### Computed Fermi velocity, maximum zone-centre phonon frequency without LO shift and lattice parameter a of selected crystals with the rock-salt structure

For 7 crystals with the rock-salt structure, the Fermi velocity, maximum zone-centre phonon frequency without LO shift and lattice parameter a were calculated with VASP at the PW91 level and are given in the table.

```json
[
  {"crystal": "SnSb", "mean Fermi velocity (×10⁵ m/s)": 12.6, "max. phonon at Γ, no LO shift (cm⁻¹)": 72, "a (Å)": 6.1955},
  {"crystal": "SnAs", "mean Fermi velocity (×10⁵ m/s)": 13.8, "max. phonon at Γ, no LO shift (cm⁻¹)": 80, "a (Å)": 5.8107},
  {"crystal": "SnP", "mean Fermi velocity (×10⁵ m/s)": 13.1, "max. phonon at Γ, no LO shift (cm⁻¹)": 114, "a (Å)": 5.5999},
  {"crystal": "TaN", "mean Fermi velocity (×10⁵ m/s)": 9.8, "max. phonon at Γ, no LO shift (cm⁻¹)": 376, "a (Å)": 4.4265},
  {"crystal": "ZrN", "mean Fermi velocity (×10⁵ m/s)": 10.1, "max. phonon at Γ, no LO shift (cm⁻¹)": 477, "a (Å)": 4.5984},
  {"crystal": "HfN", "mean Fermi velocity (×10⁵ m/s)": 10.7, "max. phonon at Γ, no LO shift (cm⁻¹)": 486, "a (Å)": 4.5382},
  {"crystal": "TiN", "mean Fermi velocity (×10⁵ m/s)": 6.9, "max. phonon at Γ, no LO shift (cm⁻¹)": 505, "a (Å)": 4.2497}
]
```

The lattice parameter a is largest for SnSb (6.1955 Å) and smallest for TiN (4.2497 Å). Crystals with a higher maximum zone-centre phonon frequency without LO shift mostly have a smaller lattice parameter a.

The trend is broken by ZrN and TaN. With 477 cm⁻¹, ZrN has a higher maximum zone-centre phonon frequency without LO shift than TaN with 376 cm⁻¹, but the lattice parameter a of ZrN (4.5984 Å) is larger than that of TaN (4.4265 Å). In the series TiN 4.2497 Å, ZrN 4.5984 Å, HfN 4.5382 Å, one element is replaced by the next one down its group, but the lattice parameter a does not change in one direction throughout.